For 14 crystals that contain gallium, effective electron mass and effective hole mass were calculated with LDA in VASP and are tabulated below. All crystal structures had been relaxed with PBE before these calculations. Unlike the other columns, the mean atomic mass follows from the formula alone.

```
crystal            electron mass (mₑ)  hole mass (mₑ)  mean atomic mass (u)
Al3GaO6 (Cm)                     0.36            4.28                 24.67
YSc2Al2GaN6 (C2)                 0.41            0.59                 32.21
Al3GaS6 (R3)                     0.67            0.66                 34.30
AlGa3B2P6 (Cm)                   0.35            0.26                 36.97
Al3GaIn2N6 (P3m1)                0.17            0.54                 38.70
Sc2Ga3InN6 (P3m1)                0.25            0.61                 41.50
AlGaWO6 (P-42_1m)                0.70            1.71                 41.84
Y2GaInO6 (P-6m2)                 0.36            1.18                 45.83
Al3GaB2As6 (Cm)                  0.22            0.19                 51.82
AlGa2In2P5 (R3m)                 0.08            0.20                 55.09
ScGaAs2 (R3m)                    0.07            0.27                 66.13
Al2Ga2InAs5 (Cm)                 0.03            0.07                 68.28
LiGaAsI (R3m)                    0.06            0.14                 69.62
Ga4Te2SeS (Pm)                   0.30            0.79                 80.64
```

A larger effective hole mass mostly goes with a larger effective electron mass. An exception: ScGaAs2 has the larger effective hole mass (0.27 mₑ against 0.19 mₑ for Al3GaB2As6) but a smaller effective electron mass (0.07 mₑ against 0.22 mₑ). Compared with YSc2Al2GaN6, Ga4Te2SeS too has a larger effective hole mass (0.79 mₑ to 0.59 mₑ) and yet a smaller effective electron mass (0.30 mₑ to 0.41 mₑ). AlGaWO6 shows the largest effective electron mass here (0.70 mₑ), while Al2Ga2InAs5 shows the smallest (0.03 mₑ). The 4 crystals that contain arsenic have a mean effective electron mass of 0.10 mₑ, the others one of 0.36 mₑ.